# Calculated maximum zone-centre phonon frequency without LO shift and mean nearest-neighbour distance for crystals of space group P3m1 that contain carbon

Here are maximum zone-centre phonon frequency without LO shift and mean nearest-neighbour distance for 11 crystals of space group P3m1 that contain carbon. All values come from PET-OMAD-S calculations run in UPET 0.3.1.

| crystal | max. phonon at Γ, no LO shift (cm⁻¹) | mean nearest-neighbour distance (Å) |
|---|---|---|
| In2CS | 521.75 | 2.2765 |
| Ge2SnPb3C2 | 551.43 | 2.4794 |
| Zr2NbCN2 | 619.17 | 2.2375 |
| Hf5NbAl2C4 | 622.35 | 2.3444 |
| TiTaC | 649.26 | 2.1323 |
| TaWC | 669.03 | 2.1378 |
| ZrSi7Ge4C4 | 753.18 | 2.0784 |
| ZrSi5Ge3C3 | 756.17 | 2.0637 |
| TaNb3Si2C6 | 789.09 | 1.9892 |
| WMoCO | 797.17 | 1.9990 |
| HfSi7C8 | 896.79 | 1.9045 |

Maximum zone-centre phonon frequency without LO shift and mean nearest-neighbour distance tend to move in opposite directions here: where the maximum zone-centre phonon frequency without LO shift is higher, the mean nearest-neighbour distance is mostly smaller. Compare Ge2SnPb3C2 with In2CS: maximum zone-centre phonon frequency without LO shift is 551.43 cm⁻¹ and 521.75 cm⁻¹, mean nearest-neighbour distance is 2.4794 Å and 2.2765 Å. So Ge2SnPb3C2 has the higher maximum zone-centre phonon frequency without LO shift but the larger mean nearest-neighbour distance. The mean nearest-neighbour distance runs from 1.9045 Å for HfSi7C8 up to 2.4794 Å for Ge2SnPb3C2.